Calculated density of states near the Fermi level and surface energy of films that contain germanium

Here is what I got for 14 films that contain germanium. The table lists their density of states near the Fermi level and surface energy, all calculated with r2SCAN in GPAW.

| crystal | crystal structure | film | DOS within 0.2 eV of the Fermi level (states/eV per atom) | surface energy (J/m²) |
|---|---|---|---|---|
| PdIrGe2(010) | Pmc2_1 | 18.6 Å | 0.2 | 1.57 |
| GeC(001) | rock salt | 6.5 Å | 0.4 | 0.88 |
| SrPd2Ge2(100) | I4/mmm | 6.5 Å | 0.5 | 0.98 |
| NbGe2(11-20) | P6_222 | 5.8 Å | 0.6 | 1.77 |
| Si3Ge2SnC2(11-20) | P3m1 | 5.4 Å | 0.3 | 0.88 |
| TaGe2(11-20) | P6_222 | 6.6 Å | 0.5 | 1.58 |
| TiNbGe4(110) | F222 | 8.6 Å | 0.6 | 1.84 |
| Cu2GeSe3(100) | Imm2 | 6.0 Å | 0.4 | 0.37 |
| Li2CdGe(110) | Heusler | 6.7 Å | 0.4 | 0.68 |
| Ta3Si5Ge(001) | C2 | 19.8 Å | 0.5 | 2.47 |
| GePb3C2(11-20) | P3m1 | 3.9 Å | 0.2 | 0.35 |
| TiGe2(010) | Fddd | 6.4 Å | 0.5 | 1.27 |
| PtIrSiGe(010) | Pmn2_1 | 11.0 Å | 0.5 | 2.08 |
| ZrTiSi3Ge(100) | C2 | 4.3 Å | 0.4 | 1.37 |

As a rough trend, the entries with a higher density of states near the Fermi level also have a higher surface energy. One case that doesn't fit is GeC(001) compared with PdIrGe2(010). The density of states near the Fermi level of GeC(001) is 0.4 states/eV per atom and that of PdIrGe2(010) is 0.2 states/eV per atom, but the surface energy of GeC(001) (0.88 J/m²) is lower than the 1.57 J/m² of PdIrGe2(010). Another exception is NbGe2(11-20): its density of states near the Fermi level is higher than that of Ta3Si5Ge(001) (0.6 states/eV per atom against 0.5 states/eV per atom), yet its surface energy is lower (1.77 J/m² against 2.47 J/m²). The surface energy ranges from 0.35 J/m² for GePb3C2(11-20) up to 2.47 J/m² for Ta3Si5Ge(001). The mean surface energy is 0.70 J/m² among the 3 crystals that contain carbon, against 1.45 J/m² among those that don't.